### Calculated formation energy, mean nearest-neighbour distance and density of crystals that contain copper

The table lists the formation energy, mean nearest-neighbour distance and density of 12 crystals that contain copper, calculated with SevenNet-0 in SevenNet. The mean atomic mass in the table is not a result of the calculations but follows directly from the chemical formula.

| crystal | structure | mean atomic mass (u) | formation energy (eV/atom) | mean nearest-neighbour distance (Å) | density (g/cm³) |
|---|---|---|---|---|---|
| Cu5Sn | R32 | 72.74 | 0.0364 | 2.6245 | 8.86 |
| NiCu5 | C2/m | 62.74 | 0.0166 | 2.5183 | 9.03 |
| Cu2AgAuSn2 | I4mm | 111.56 | -0.0526 | 2.7378 | 9.83 |
| Al2CuAg | P-6m2 | 56.34 | -0.0943 | 2.6286 | 6.02 |
| Cu2HgSiTe4 | I-42m | 108.27 | -0.1398 | 2.6174 | 6.27 |
| AlCuAu | half-Heusler | 95.83 | -0.1401 | 2.5620 | 9.22 |
| Ga2CuAgTeSe3 | P1 | 84.42 | -0.4191 | 2.5021 | 5.48 |
| InCuO | Pma2 | 64.79 | -0.5402 | 1.9657 | 6.18 |
| InCuO2 | R3m | 52.59 | -0.9207 | 2.0837 | 6.16 |
| Ba2Cu3AgO4 | C2/m | 63.72 | -1.3267 | 2.0297 | 5.97 |
| GaCuSn2O6 | R3 | 46.67 | -1.4080 | 2.0208 | 6.55 |
| NbCuO3 | R-3c | 40.89 | -1.8368 | 1.9987 | 5.92 |

On the whole, the mean nearest-neighbour distance and the formation energy rise together: where the mean nearest-neighbour distance is larger, the formation energy is mostly higher too. The trend does not hold everywhere. Compared with Cu5Sn, Cu2AgAuSn2 has a larger mean nearest-neighbour distance (2.7378 Å against 2.6245 Å), but its formation energy is lower (-0.0526 eV/atom against 0.0364 eV/atom). Of the crystals in the table, Cu2AgAuSn2 has the largest mean nearest-neighbour distance at 2.7378 Å, and InCuO has the smallest, at 1.9657 Å.